We calculated the surface energy and mean nearest-neighbour distance of 10 films that contain arsenic with PET-OMat-S+D3(BJ). The calculations used UPET 0.3.1. The table gives the results.

| crystal | crystal structure | film | surface energy (J/m²) | mean nearest-neighbour distance (Å) |
|---|---|---|---|---|
| NbAsP(100) | C2/m | 16.1 Å | 1.802 | 2.5474 |
| NbAs2(100) | C2/m | 4.1 Å | 1.403 | 2.5956 |
| AlB2AsP2(010) | Imm2 | 6.9 Å | 1.324 | 2.0479 |
| Ga3AsP2(11-20) | P3m1 | 5.8 Å | 0.966 | 2.3677 |
| Al4GaAs5(100) | Imm2 | 8.0 Å | 0.927 | 2.4425 |
| AlAs(11-20) | wurtzite | 12.0 Å | 0.888 | 2.4383 |
| KMgAs(100) | P4/nmm | 11.4 Å | 0.716 | 2.8763 |
| Ga3SbAs2(100) | I-4m2 | 4.2 Å | 0.630 | 2.4633 |
| AlGaIn3As3N2(010) | Cm | 3.9 Å | 0.587 | 2.1228 |
| InAs(110) | zinc blende | 4.3 Å | 0.568 | 2.6166 |

- Surface energy and mean nearest-neighbour distance vary without a clear pattern across the table.
- On average, the surface energy is 1.364 J/m² for the 3 crystals that contain phosphorus. For the rest, it is 0.817 J/m².
- NbAsP(100) has the highest surface energy, 1.802 J/m². InAs(110) has the lowest surface energy, 0.568 J/m².